For 8 crystals of space group P6/mmm that contain phosphorus, the density and lattice parameter a were calculated with MACE-MPA-0, using MACE. The results are collected in the following table. The column with the mean atomic mass did not come from the calculations but from the formulas.

| crystal | density (g/cm³) | mean atomic mass (u) | a (Å) |
|---|---|---|---|
| HfCo3P2 | 9.8 | 69.5 | 4.9159 |
| Ag2P | 7.7 | 82.2 | 4.7158 |
| VP2 | 4.7 | 37.6 | 4.2097 |
| HfP2 | 8.0 | 80.1 | 4.1803 |
| YP2 | 4.5 | 50.3 | 4.1762 |
| ZrP2 | 5.1 | 51.1 | 4.1692 |
| ErP2 | 7.2 | 76.4 | 4.1474 |
| ScP2 | 3.6 | 35.6 | 4.0564 |

Of all the crystals listed, HfCo3P2 had the largest lattice parameter a and ScP2 the smallest. As a tendency, the density increased along with the lattice parameter a across the table. An exception was found in VP2 and ErP2. Although the lattice parameter a was larger for VP2 (4.2097 Å) than for ErP2 (4.1474 Å), the density of VP2 was lower: 4.7 g/cm³ against 7.2 g/cm³. The crystals VP2 and HfP2 had nearly the same lattice parameter a, 4.2097 Å and 4.1803 Å, but clearly different values of the density: 4.7 g/cm³ and 8.0 g/cm³.